I ran 9 crystals that contain palladium through GPAW 26.7.0 at the LDA level. The table gives their Fermi velocity and density of states near the Fermi level. The structures were relaxed with PBEsol before these calculations. The mean atomic mass only depends on the formula. It isn't one of the calculated values.

| crystal | structure | mean atomic mass (u) | mean Fermi velocity (×10⁵ m/s) | DOS within 0.2 eV of the Fermi level (states/eV per atom) |
|---|---|---|---|---|
| AlPd2Ge | C222 | 78.1 | 5.89 | 0.5 |
| InPd2Ge | C222 | 100.1 | 5.77 | 0.5 |
| ZnPd3 | Cmmm | 96.2 | 3.87 | 0.8 |
| FePd | NiAs type | 81.1 | 3.78 | 0.8 |
| TiPd | CsCl type | 77.1 | 3.64 | 1.5 |
| FePd3 | Pmmm | 93.8 | 3.57 | 0.8 |
| FeCoPdPt | Pmmm | 104.1 | 3.35 | 0.8 |
| FePdPt2 | I4/mmm | 138.1 | 3.13 | 1.0 |
| CoNiPd2 | P-6m2 | 82.6 | 2.57 | 1.3 |

For Fermi velocity, AlPd2Ge is at the top with 5.89 ×10⁵ m/s. CoNiPd2 is at the bottom with 2.57 ×10⁵ m/s. If you sort by density of states near the Fermi level, the Fermi velocity mostly drops as you go. A higher density of states near the Fermi level tends to mean a lower Fermi velocity. FeCoPdPt and TiPd are a counterexample. With 1.5 states/eV per atom against 0.8 states/eV per atom, TiPd has the higher density of states near the Fermi level. But its Fermi velocity is higher: 3.64 ×10⁵ m/s, against 3.35 ×10⁵ m/s for FeCoPdPt.